**Films that contain lead compared by electron affinity, minimum direct gap and ionisation energy**

Each row of the table belongs to one of 11 films that contain lead and shows its electron affinity, minimum direct gap and ionisation energy, as VASP calculates them with PBEsol.

```
crystal           crystal structure    film  electron affinity (eV)  minimum direct gap (eV)  ionisation energy (eV)
Pb3TeSe2(110)                  P2/m   3.8 Å                     4.0                    0.257                     4.3
Pb2TeSe(110)                 Pmc2_1  15.9 Å                     4.2                    0.269                     4.5
Pb2SeS(100)                  Pmn2_1   8.6 Å                     3.5                    1.115                     4.5
Pb4SeS3(11-20)                 R-3m   8.4 Å                     3.4                    1.290                     4.6
CdPb3S4(11-20)                 R-3m  10.2 Å                     4.1                    0.619                     4.7
MgSnPbSe3(11-20)               P3m1   4.1 Å                     3.3                    2.061                     5.1
Pb4TeSeS2(100)                 C2/m  14.1 Å                     4.3                    1.111                     5.3
PbBr2(100)                   rutile  10.6 Å                     4.1                    2.667                     6.5
MgPbO3(11-20)                   R3c  10.8 Å                     6.1                    0.877                     7.0
Sn3PbO8(100)                   Cmmm   6.8 Å                     6.7                    1.010                     7.7
PbO2(100)                      Pbcn  10.1 Å                     7.6                    0.233                     7.7
```

Of all entries, PbO2(100) has the largest electron affinity, at 7.6 eV, and MgSnPbSe3(11-20) the smallest electron affinity, at 3.3 eV. The ionisation energy and the electron affinity tend to rise together: a higher ionisation energy usually comes with a larger electron affinity.

The tendency does not hold for MgSnPbSe3(11-20) and Pb2TeSe(110). Although MgSnPbSe3(11-20) has a higher ionisation energy (5.1 eV against 4.5 eV), its electron affinity is smaller than that of Pb2TeSe(110) (3.3 eV against 4.2 eV). The mean electron affinity is 6.8 eV among the 3 crystals that contain oxygen, compared with 3.9 eV among the others.